**Computed distance to the site's neighbours and maximum gap near the Fermi level for germanium-doped crystals**

The table lists the distance to the site's neighbours and maximum gap near the Fermi level of 10 germanium-doped crystals. All values were calculated with PBE in VASP 6.6.1.

<table>
<tr><th>crystal</th><th>crystal structure</th><th>defect</th><th>mean distance to neighbours (Å)</th><th>max. gap near the Fermi level (eV)</th></tr>
<tr><td>Si2N2O</td><td>Cmc2_1</td><td>Ge-doped, cell of 30 atoms</td><td>1.816</td><td>4.547</td></tr>
<tr><td>Li2NbMn3O8</td><td>C2/m</td><td>Ge-doped, cell of 28 atoms</td><td>1.968</td><td>0.854</td></tr>
<tr><td>AlGa3O6</td><td>R3</td><td>Ge-doped, cell of 40 atoms</td><td>1.984</td><td>2.471</td></tr>
<tr><td>Al3GaO6</td><td>R-3</td><td>Ge-doped, cell of 40 atoms</td><td>2.090</td><td>3.043</td></tr>
<tr><td>LiBeAs</td><td>P4/nmm</td><td>Ge-doped, cell of 24 atoms</td><td>2.347</td><td>0.727</td></tr>
<tr><td>Ga7As2P5</td><td>R3m</td><td>Ge-doped, cell of 42 atoms</td><td>2.440</td><td>0.720</td></tr>
<tr><td>AlGaSbAs</td><td>R3m</td><td>Ge-doped, cell of 28 atoms</td><td>2.488</td><td>0.361</td></tr>
<tr><td>AlGa2SbAs2</td><td>Cm</td><td>Ge-doped, cell of 36 atoms</td><td>2.494</td><td>0.254</td></tr>
<tr><td>Al7As4P3</td><td>C2</td><td>Ge-doped, cell of 28 atoms</td><td>2.516</td><td>1.327</td></tr>
<tr><td>BSb</td><td>–</td><td>Ge-doped, sheet, cell of 32 atoms</td><td>2.678</td><td>0.478</td></tr>
</table>

Ge-doped BSb has the largest distance to the site's neighbours, at 2.678 Å, and Ge-doped Si2N2O the smallest, at 1.816 Å. The distance to the site's neighbours tends to be smaller in crystals whose maximum gap near the Fermi level is larger. For Ge-doped Al7As4P3 and Ge-doped Ga7As2P5 the order is not as expected. Ge-doped Al7As4P3 has a larger maximum gap near the Fermi level (1.327 eV against 0.720 eV) and a larger distance to the site's neighbours (2.516 Å against 2.440 Å). Averaged over the 4 crystals that contain oxygen, the distance to the site's neighbours is 1.964 Å. The other crystals average 2.494 Å.